**Comparing films with (110) faces by minimum direct gap and ionisation energy**

Below are 13 films with (110) faces with their minimum direct gap and ionisation energy, as calculated in GPAW with PBE0@PBE. The crystal structures had been relaxed with PBE before these calculations.

| crystal | crystal structure | film | minimum direct gap (eV) | ionisation energy (eV) |
|---|---|---|---|---|
| GaP(110) | zinc blende | 11.7 Å | 3.2 | 6.11 |
| ZnO(110) | zinc blende | 8.2 Å | 3.6 | 7.87 |
| MgO(110) | rock salt | 6.0 Å | 4.3 | 6.48 |
| SrCa2H2F4(110) | – | 10 Å, H at the surface | 6.3 | 7.00 |
| Mg2SO(110) | P4/mmm | 14.6 Å | 5.2 | 7.24 |
| Al2O3(110) | C2/m | 5.7 Å | 6.5 | 8.89 |
| Pb2SeS(110) | P4/mmm | 9.2 Å | 1.9 | 5.14 |
| SiGe(110) | zinc blende | 21.8 Å, H-capped | 2.1 | 5.14 |
| AgGaS2(110) | I-42d | 10.2 Å | 3.4 | 7.18 |
| C(110) | diamond | 8.8 Å, H-capped | 3.5 | 4.04 |
| TlI(110) | rock salt | 12.6 Å | 3.5 | 6.19 |
| HfGeTe4(110) | Cmc2_1 | 3.8 Å | 2.8 | 5.83 |
| HfSiO4(110) | I4_1/amd | 9.4 Å | 6.9 | 9.55 |

Of all crystals in the table, HfSiO4(110) has the highest ionisation energy (9.55 eV) and C(110) the lowest ionisation energy (4.04 eV). On the whole, the minimum direct gap and the ionisation energy go up together: a larger minimum direct gap tends to come with a higher ionisation energy. SrCa2H2F4(110) and ZnO(110) do not follow this. The minimum direct gap of SrCa2H2F4(110) is larger (6.3 eV versus 3.6 eV), but its ionisation energy of 7.00 eV is lower than the 7.87 eV of ZnO(110). The mean ionisation energy is 8.01 eV for the 5 crystals that contain oxygen and 5.83 eV for all other crystals in the table.